## Point defects in crystals that contain germanium: distance to the site's neighbours and change in volume per atom

For 8 point defects in crystals that contain germanium, the table gives the distance to the site's neighbours and change in volume per atom as PBEsol calculations in GPAW 26.7.0 yield them.

| crystal | crystal structure | defect | mean distance to neighbours (Å) | change in volume (%) |
|---|---|---|---|---|
| Si2GeC | Pmn2_1 | 25% In | 2.2348 | 10.23 |
| GeS | R3m | 25% Sb | 2.7599 | 6.52 |
| SiGe3 | P-4m2 | As-doped, cell of 32 atoms | 2.5102 | 1.22 |
| Ge3N4 | P6_3/m | 8.33% Al | 1.8550 | 0.30 |
| SiGe | P3m1 | Mn-doped, cell of 48 atoms | 2.3988 | 0.20 |
| Co4Si3Ge | R3 | Fe-doped, cell of 32 atoms | 2.5426 | 0.13 |
| Si3Ge | P-6m2 | 16.7% P | 2.3558 | -0.66 |
| GeSn | zinc blende | Ga-doped, cell of 32 atoms | 2.4847 | -1.37 |

The change in volume per atom ranges from -1.37 % for Ga-doped GeSn to 10.23 % for Si2GeC with 25% In. The distance to the site's neighbours varies from crystal to crystal without any evident link to the change in volume per atom.